### Results for crystals that contain tellurium: effective electron mass and volume per atom

The table lists the effective electron mass and volume per atom of 8 crystals that contain tellurium, calculated with MS2 in GPAW 26.7.0. The mean atomic masses were derived from the formulas alone.

| crystal | structure | mean atomic mass (u) | electron mass (mₑ) | volume per atom (Å³) |
|---|---|---|---|---|
| K2Te | antifluorite | 68.6 | 0.33 | 45.059 |
| CdTe | zinc blende | 120.0 | 0.08 | 34.187 |
| LiInTe2 | P-4m2 | 94.2 | 0.16 | 32.567 |
| Na2Te | antifluorite | 57.9 | 0.25 | 31.843 |
| Mg3Te2Se | P3m1 | 67.8 | 0.23 | 31.115 |
| AlGaAg2Te4 | I-4 | 102.9 | 0.10 | 29.833 |
| Mg4TeSeS2 | Cm | 46.0 | 0.27 | 25.965 |
| Li2Te | antifluorite | 47.2 | 0.36 | 22.652 |

Of all entries, Li2Te gave the largest effective electron mass (0.36 mₑ) and CdTe the smallest (0.08 mₑ). In general, the effective electron mass was smaller where the mean atomic mass was higher. Against this, K2Te had a higher mean atomic mass than Na2Te (68.6 u and 57.9 u), while its effective electron mass was larger (0.33 mₑ and 0.25 mₑ).